The following table gives 9 crystals of space group P4mm that contain nitrogen together with their lattice parameter a, formation energy and density, as obtained from PBE calculations run in VASP. Do not mistake the mean atomic mass for a computed property, because it comes straight from the formula of each crystal.

| crystal | a (Å) | mean atomic mass (u) | formation energy (eV/atom) | density (g/cm³) |
|---|---|---|---|---|
| Zr2HgN2 | 4.272 | 82 | −0.79 | 6.9 |
| ZrHf2MoN4 | 3.188 | 75 | −1.36 | 10.9 |
| Hf3SiCN3 | 3.193 | 77 | −1.04 | 11.0 |
| ZrTaNb2N4 | 3.132 | 64 | −1.16 | 9.6 |
| Ti3Ta3C4N2 | 3.110 | 64 | −1.01 | 10.0 |
| Ti2HgN2 | 3.905 | 65 | −0.84 | 6.2 |
| Zn2Ni3Pd3N2 | 3.978 | 65 | 0.01 | 8.7 |
| Hf3WCN3 | 3.195 | 97 | −1.13 | 13.9 |
| Hf2HgN2 | 4.232 | 117 | −0.79 | 10.1 |

Zr2HgN2 stands out with the largest lattice parameter a in the table (4.272 Å), while the smallest lattice parameter a belongs to Ti3Ta3C4N2 (3.110 Å). Crystals with a larger lattice parameter a tend to have a higher formation energy as well, although the trend is not strict.

ZrHf2MoN4 and Ti3Ta3C4N2 are an example that does not fit. Although the lattice parameter a of ZrHf2MoN4 is larger (3.188 Å, versus 3.110 Å for Ti3Ta3C4N2), its formation energy is lower (−1.36 eV/atom, versus −1.01 eV/atom). The mean lattice parameter a is 4.136 Å for the 3 crystals that contain mercury and 3.299 Å for all other crystals in the table.

With PBE, we expect volumes a little larger than measured and, for the same reason, densities a little too low. Not every crystal in this list is necessarily one that can be made. Calculations of this kind cannot settle that question, and some of the crystals exist only on paper.